Table of minimum direct gaps for crystals of space group P6_3/mmc

We consider 17 crystals of space group P6_3/mmc. Their minimum direct gaps were computed in FLEUR MaX-R8.1 at the PBE level and are listed below. Each structure had first been relaxed with a different method, PBEsol. The mean atomic mass depends only on the formula. It is therefore not an outcome of the calculations.

\begin{tabular}{lrr}
\hline
crystal & minimum direct gap (eV) & mean atomic mass (u) \\
\hline
CsCdBr3 & 2.96 & 97.01 \\
Sc2GaN3 & 1.53 & 33.61 \\
KLaO2 & 1.37 & 52.50 \\
Ba3ReH7 & 0.64 & 55.02 \\
RbCl & 4.63 & 60.46 \\
MgCl2 & 3.96 & 31.74 \\
AlInO3 & 2.70 & 37.96 \\
GaCuS2 & 0.62 & 49.35 \\
ScInO3 & 2.42 & 41.55 \\
LaAlO3 & 3.49 & 42.78 \\
NaNbS2 & 1.42 & 45.00 \\
LaLuO3 & 3.32 & 72.38 \\
PbTe & 1.08 & 167.40 \\
CsBr & 4.15 & 106.41 \\
ScN & 1.14 & 29.48 \\
Rb2S & 2.18 & 67.67 \\
K3P & 0.40 & 37.07 \\
\hline
\end{tabular}

Among these crystals, the minimum direct gap of RbCl is largest, namely 4.63 eV. That of K3P is smallest, namely 0.40 eV. Knowing the minimum direct gap of a crystal in this table does not tell us much about its mean atomic mass.